Calculated band gaps for crystals of space group P-4m2 that contain oxygen

The table lists the band gaps of 11 crystals of space group P-4m2 that contain oxygen, calculated with WC in FLEUR. Structures come from a prior relaxation with PBEsol. No calculation enters the mean atomic mass, which the formula alone fixes.

\begin{tabular}{lrr}
\hline
crystal & band gap (eV) & mean atomic mass (u) \\
\hline
MgZnO2 & 1.90 & 30.42 \\
ScNbO4 & 1.86 & 33.64 \\
ZrGeO4 & 1.04 & 37.98 \\
YNbO4 & 1.67 & 40.97 \\
ZrNbO4 & 0.00 & 41.35 \\
ScTaO4 & 2.56 & 48.32 \\
LaNbO4 & 1.37 & 49.30 \\
HfGeO4 & 1.02 & 52.52 \\
ZrHfO4 & 4.21 & 55.62 \\
Gd2O3 & 1.21 & 72.50 \\
Lu2O3 & 1.09 & 79.59 \\
\hline
\end{tabular}

At 4.21 eV, the band gap of ZrHfO4 is the largest in the set, and at 0.00 eV, that of ZrNbO4 is the smallest. Across the table, the mean atomic mass says little about the band gap. The band gap decreases step by step along ScNbO4 1.86 eV, YNbO4 1.67 eV, LaNbO4 1.37 eV, where only one element changes down a group.